Table of calculated shear modulus, lattice parameter a and elastic constant C44 for crystals of the Cu3Au type

Calculations with UPET at the PET-OMAD-S level yielded the shear modulus, lattice parameter a and elastic constant C44 reported below for 14 crystals of the Cu3Au type.

<table>
<tr><th>crystal</th><th>shear modulus (GPa)</th><th>a (Å)</th><th>C44 (GPa)</th></tr>
<tr><td>LiIn3</td><td>14.17</td><td>4.4731</td><td>13.9</td></tr>
<tr><td>NiMo3</td><td>61.08</td><td>3.8276</td><td>138.2</td></tr>
<tr><td>Cu3Au</td><td>48.43</td><td>3.7110</td><td>66.4</td></tr>
<tr><td>ZnAu3</td><td>23.44</td><td>4.0106</td><td>28.1</td></tr>
<tr><td>Au3Pd</td><td>33.49</td><td>4.0218</td><td>46.6</td></tr>
<tr><td>CdPt3</td><td>57.18</td><td>3.9771</td><td>80.6</td></tr>
<tr><td>Li3Au</td><td>13.58</td><td>3.9439</td><td>19.7</td></tr>
<tr><td>AlAu3</td><td>9.78</td><td>4.0361</td><td>8.7</td></tr>
<tr><td>Pt3Pb</td><td>46.85</td><td>4.0693</td><td>56.2</td></tr>
<tr><td>Li3As</td><td>12.11</td><td>3.8879</td><td>15.7</td></tr>
<tr><td>LiGa3</td><td>16.51</td><td>3.9885</td><td>14.0</td></tr>
<tr><td>V3Cu</td><td>21.74</td><td>3.6883</td><td>67.8</td></tr>
<tr><td>MgPd3</td><td>43.56</td><td>3.9057</td><td>79.5</td></tr>
<tr><td>LiAl3</td><td>41.89</td><td>3.9993</td><td>42.7</td></tr>
</table>

The highest shear modulus in the table is found for NiMo3, at 61.08 GPa, and the lowest for AlAu3, at 9.78 GPa. The elastic constant C44 and the shear modulus tend to increase together, so that crystals whose elastic constant C44 is higher mostly show a higher shear modulus. This trend does not hold for every pair, however. Of V3Cu and LiAl3, V3Cu has the higher elastic constant C44 (67.8 GPa against 42.7 GPa), yet its shear modulus (21.74 GPa) is lower than that of LiAl3 (41.89 GPa). For the 5 crystals that contain lithium, the mean shear modulus amounts to 19.65 GPa, whereas the other crystals have a mean of 38.39 GPa. The series LiAl3 41.89 GPa, LiGa3 16.51 GPa, LiIn3 14.17 GPa shows a shear modulus that decreases with every step down the group of the changing element.